PBE calculations in the unnamed plane-wave code supply the minimum optical phonon frequency, Debye temperature, maximum zone-centre phonon frequency without LO shift and density for the 11 crystals of space group Amm2 of this table.

| crystal | min. optical phonon at Γ (cm⁻¹) | elastic Debye temperature (K) | max. phonon at Γ, no LO shift (cm⁻¹) | density (g/cm³) |
|---|---|---|---|---|
| In4SbAsP2 | 36.93 | 240.2 | 283.41 | 5.03 |
| Mg3CdSeS3 | 50.08 | 281.4 | 322.36 | 3.03 |
| Ga4SbAsP2 | 48.31 | 334.3 | 329.42 | 4.70 |
| Al4SbAsP2 | 59.35 | 402.9 | 401.08 | 3.22 |
| VW2N3 | 107.04 | 611.5 | 600.55 | 13.00 |
| TaAlPb2O6 | 26.76 | 355.8 | 697.59 | 9.49 |
| Sr2ZrTiO6 | 67.11 | 447.9 | 738.30 | 4.99 |
| Sr2HfTiO6 | 69.96 | 473.2 | 747.87 | 6.12 |
| Sr2NbBiO6 | 57.72 | 208.2 | 816.16 | 3.97 |
| Ca2NbBiO6 | 64.02 | 228.9 | 822.64 | 3.65 |
| MgZnSi4O10 | 118.27 | 714.7 | 878.11 | 3.82 |

Where the minimum optical phonon frequency is higher, the Debye temperature is usually higher as well. Sr2NbBiO6 has a higher minimum optical phonon frequency than TaAlPb2O6 (57.72 cm⁻¹ against 26.76 cm⁻¹). Its Debye temperature, at 208.2 K, is nevertheless lower than the 355.8 K of TaAlPb2O6. Of the crystals listed, MgZnSi4O10 has the highest Debye temperature, at 714.7 K, and Sr2NbBiO6 the lowest, at 208.2 K.

Calculations of this kind do not show whether all of these crystals can be made, and some exist only on paper.